## Table of net spin moments per atom for crystals of two elements

Calculations with WC in Quantum ESPRESSO provided the net spin moments per atom of the 12 crystals of two elements listed here. The crystal structures were relaxed beforehand with PBEsol. Unlike the other columns, the mean atomic mass requires no calculation beyond the formula.

```
crystal,mean atomic mass (u),net moment per atom (μB)
FeF3 (R-3c),28.21,0.0
Mg2Co (P6_222),35.85,0.3
MnNi (CsCl type),56.82,2.2
CoNi3 (P4/mmm),58.75,0.9
CoNi3 (C2/m),58.75,0.9
CoNi3 (P6_3/mmc),58.75,1.0
CoNi (WC type),58.81,1.2
Fe13Ge3 (Pm-3m),58.99,1.6
CrGe (P2_13),62.31,0.4
MnTe (I-4m2),91.27,0.0
CoAg2 (fluorite),91.56,0.6
Mn2Au (Fmmm),102.28,0.0
```

In this table, the mean atomic mass and the net spin moment per atom show no clear relation.